# Data set: films with (100) faces and their electron affinity and band gap

This exercise uses calculated data for 14 films with (100) faces. The table gives electron affinity and band gap, obtained with PBE in VASP. Before these calculations, all structures had been relaxed with r2SCAN.

| crystal | crystal structure | film | electron affinity (eV) | band gap (eV) |
|---|---|---|---|---|
| MgHg2Te3(100) | I-4m2 | 4.6 Å | 3.791 | 1.5 |
| Al2GaAs3(100) | Imm2 | 12.1 Å | 4.143 | 1.0 |
| GaAlN2(100) | P-4m2 | 11.0 Å | 3.546 | 2.0 |
| LaTaSiGeO8(100) | I-4m2 | 6.9 Å | 4.033 | 3.0 |
| Si5Ge(100) | Imm2 | 7.8 Å, H-capped | 3.499 | 1.2 |
| SiGe2(100) | C2/m | 17.8 Å, H-capped | 3.492 | 0.8 |
| SiGe5(100) | I-4m2 | 6.0 Å, H-capped | 3.160 | 1.4 |
| SiSn(100) | Imm2 | 8.4 Å, H-capped | 3.420 | 1.1 |
| Si2Ge3Sn(100) | I-4m2 | 8.1 Å, H-capped | 3.477 | 0.8 |
| In3SbAsP(100) | Imm2 | 10.9 Å | 4.139 | 0.5 |
| PbSbS2Br(100) | C2/m | 20.5 Å | 4.273 | 0.7 |
| BaClF(100) | P4/nmm | 10.9 Å | 1.150 | 4.9 |
| MgSb2O6(100) | P4_2/mnm | 7.0 Å | 6.226 | 1.9 |
| SnPb2Se3(100) | Immm | 4.3 Å | 3.302 | 1.4 |

Plotting the electron affinity against the band gap would give a scattered picture. In this table the two show no clear connection. Split the table into two groups. The 3 crystals that contain antimony have a mean electron affinity of 4.879 eV. The others have a mean of 3.365 eV. Of all the crystals, MgSb2O6(100) has the largest electron affinity, with 6.226 eV. At the other end stands BaClF(100), with 1.150 eV.